The table lists the gap between filled and empty levels, substitution energy and maximum atomic spin moment of 9 point defects in crystals that contain fluorine, calculated with PBE in VASP.

\begin{tabular}{lrrrrr}
\hline
crystal & crystal structure & defect & gap between filled and empty levels (eV) & substitution energy (eV) & max. spin moment of an atom (μB) \\
\hline
LiBiF6 & R-3 & Hf-doped, cell of 32 atoms & 0.000 & -6.88 & 0.130 \\
NaF & rock salt & Cd-doped, cell of 32 atoms & 0.000 & 3.73 & 0.316 \\
CaAlF5 & C2/c & Ge-doped, cell of 28 atoms & 0.157 & 6.38 & 0.396 \\
CaMgF4 & I4\_1md & Au-doped, cell of 24 atoms & 0.583 & 9.58 & 0.638 \\
ZnF2 & rutile & Cu-doped, cell of 24 atoms & 0.277 & 2.54 & 0.727 \\
KMgF3 & cubic perovskite & Cu-doped, cell of 35 atoms & 0.000 & 6.41 & 0.757 \\
CaCuF4 & I4/mcm & O-doped, cell of 24 atoms & 0.234 & 3.11 & 0.826 \\
GaF3 & R-3c & V-doped, cell of 32 atoms & 0.442 & -1.04 & 1.843 \\
MnF2 & P4\_2/mnm & Cr-doped, cell of 24 atoms & 0.751 & 0.62 & 4.546 \\
\hline
\end{tabular}

The maximum atomic spin moment generally follows the gap between filled and empty levels: a larger gap between filled and empty levels mostly comes with a larger maximum atomic spin moment. The tendency does not hold for Au-doped CaMgF4 and O-doped CaCuF4. With 0.583 eV against 0.234 eV, Au-doped CaMgF4 leads in gap between filled and empty levels, while its maximum atomic spin moment of 0.638 μB is smaller than the 0.826 μB of O-doped CaCuF4. The defects are neutral, and their energies refer to atoms exchanged with the pure elements.